The table below holds bulk modulus, c-axis Drude plasma energy and Poisson's ratio for 13 crystals that contain silver. All values were calculated with r2SCAN using the unnamed code.

```
crystal   structure  bulk modulus (GPa)  c-axis Drude plasma energy (eV)  Poisson's ratio
CuAgIrRu       P4mm               199.8                              3.8           0.2889
ZrAg         P4/nmm               115.2                              4.2           0.3060
CuAgRu         P3m1               178.8                              4.6           0.3584
CuAgIrRu       P3m1               205.5                              5.1           0.3231
TiAl2Ag      P4/mmm               118.9                              5.2           0.2643
Al3CuAg        P3m1               104.1                              5.7           0.3306
AgRhIr2        P3m1               246.2                              5.7           0.3176
TiGa2Ag       I-4m2               109.8                              5.9           0.3212
CuAg2Sn       I-4m2                96.1                              5.9           0.4046
NiCu2Ag      P4/mmm               156.5                              6.2           0.3544
Cu2AgPt       I-4m2               165.8                              6.7           0.4090
AlAg           R-3m               102.0                              7.1           0.3733
InAg2Au       P-6m2                89.9                              7.2           0.3902
```

- Of all entries, InAg2Au has the highest c-axis Drude plasma energy and CuAgIrRu (P4mm) the lowest (7.2 eV and 3.8 eV).
- In most rows a higher Poisson's ratio goes with a higher c-axis Drude plasma energy.
- CuAgRu and TiGa2Ag go against the trend. Poisson's ratio: 0.3584 and 0.3212. C-axis Drude plasma energy: 4.6 eV and 5.9 eV, so the c-axis Drude plasma energy of CuAgRu is lower.
- Poisson's ratio is almost the same for CuAgRu and NiCu2Ag, 0.3584 and 0.3544. C-axis Drude plasma energy differs clearly: 4.6 eV and 6.2 eV.